## Table of calculated maximum zone-centre phonon frequency without LO shift, mean nearest-neighbour distance and Fermi velocity: crystals that contain hafnium

The values in this table come from PBEsol calculations in SIESTA and cover the maximum zone-centre phonon frequency without LO shift, mean nearest-neighbour distance and Fermi velocity of 10 crystals that contain hafnium.

| crystal | max. phonon at Γ, no LO shift (cm⁻¹) | mean nearest-neighbour distance (Å) | mean Fermi velocity (×10⁵ m/s) |
|---|---|---|---|
| HfN (NiAs type) | 672.4 | 2.2873 | 5.1 |
| ZrHfN2 (P4/mmm) | 523.6 | 2.2679 | 10.7 |
| HfMoSi2 (Pmm2) | 397.9 | 2.6365 | 5.6 |
| HfTa (P4/mmm) | 98.7 | 2.9112 | 4.6 |
| HfSiGe2 (P-4m2) | 331.6 | 2.4756 | 3.1 |
| ZrHf (CsCl type) | 157.0 | 3.0407 | 3.9 |
| HfPb (CsCl type) | 117.4 | 3.0997 | 3.3 |
| Hf2Pd (I4/mmm) | 175.2 | 2.8488 | 4.8 |
| HfTiN2 (P4/mmm) | 585.1 | 2.1897 | 7.8 |
| HfWSi (half-Heusler) | 238.0 | 2.6534 | 2.1 |

The maximum zone-centre phonon frequency without LO shift ranges from 98.7 cm⁻¹ for HfTa to 672.4 cm⁻¹ for HfN. Where the mean nearest-neighbour distance is larger, the maximum zone-centre phonon frequency without LO shift is mostly lower. The tendency does not hold between HfN and ZrHfN2: the mean nearest-neighbour distance is 2.2873 Å for HfN and 2.2679 Å for ZrHfN2, but the maximum zone-centre phonon frequency without LO shift is 672.4 cm⁻¹ for HfN and 523.6 cm⁻¹ for ZrHfN2, so HfN has the higher maximum zone-centre phonon frequency without LO shift. Among the 3 crystals that contain nitrogen, the mean maximum zone-centre phonon frequency without LO shift is 593.7 cm⁻¹, against 216.5 cm⁻¹ for all other entries.